**Summary of effective hole mass, band gap and effective electron mass for crystals that contain tungsten**

The following table gives effective hole mass, band gap and effective electron mass for 9 crystals that contain tungsten. These are calculated values, obtained with PySCF at the LDA level. Before these calculations, all structures had been relaxed using r2SCAN+D3(BJ). The mean atomic mass is derived from the formula, not from the calculations.

```
crystal    structure  mean atomic mass (u)  hole mass (mₑ)  band gap (eV)  electron mass (mₑ)
WMoTeS3           Cm                 83.93            0.98          0.640                0.52
WMoSe4          Pmma                 99.28            0.90          0.832                0.62
WMoSe4         P-6m2                 99.28            0.87          0.848                0.53
WMoSe2S2          Cm                 83.64            0.82          0.760                0.54
WMoSeS3         P3m1                 75.82            0.73          0.817                0.56
WSeS           P-3m1                 98.29            0.72          0.822                0.51
WSeS          P6_3mc                 98.29            0.68          0.898                0.48
W4Se5S3         P3m1                102.20            0.68          0.677                0.36
WMoTe2Se2      P-6m2                115.49            0.52          0.381                0.66
```

In this table there is no clear relationship between effective electron mass and band gap. Of the crystals listed, WSeS (P6_3mc) has the largest band gap (0.898 eV) and WMoTe2Se2 the smallest (0.381 eV). The effective electron mass hardly differs between WMoTeS3 and WMoSe4 (P-6m2) (0.52 mₑ, 0.53 mₑ), whereas the band gap does (0.640 eV, 0.848 eV).